# Crystals that contain niobium: density, density of states near the Fermi level and mean nearest-neighbour distance

So we have 6 crystals that contain niobium. For each, the table shows the density, density of states near the Fermi level and mean nearest-neighbour distance, calculated with vdW-DF-cx. The code was VASP 6.6.1.

```
crystal  structure  density (g/cm³)  DOS within 0.2 eV of the Fermi level (states/eV per atom)  mean nearest-neighbour distance (Å)
TaNbN2        Imm2            11.68                                                       0.07                               2.2208
Nb2Pd       P4/nmm             9.72                                                       0.83                               2.7354
NbN        WC type             8.29                                                       0.11                               2.2205
NbN          P-62m             7.85                                                       0.14                               2.0792
TiNbN2      P4/mmm             6.88                                                       0.48                               2.1586
NbO2           R3m             5.46                                                       0.81                               2.0890
```

Put the density next to the mean nearest-neighbour distance. Mostly, when one goes up, so does the other. But look at TaNbN2 and Nb2Pd. TaNbN2 has the higher density, 11.68 g/cm³ against 9.72 g/cm³. Yet its mean nearest-neighbour distance is smaller: 2.2208 Å against 2.7354 Å.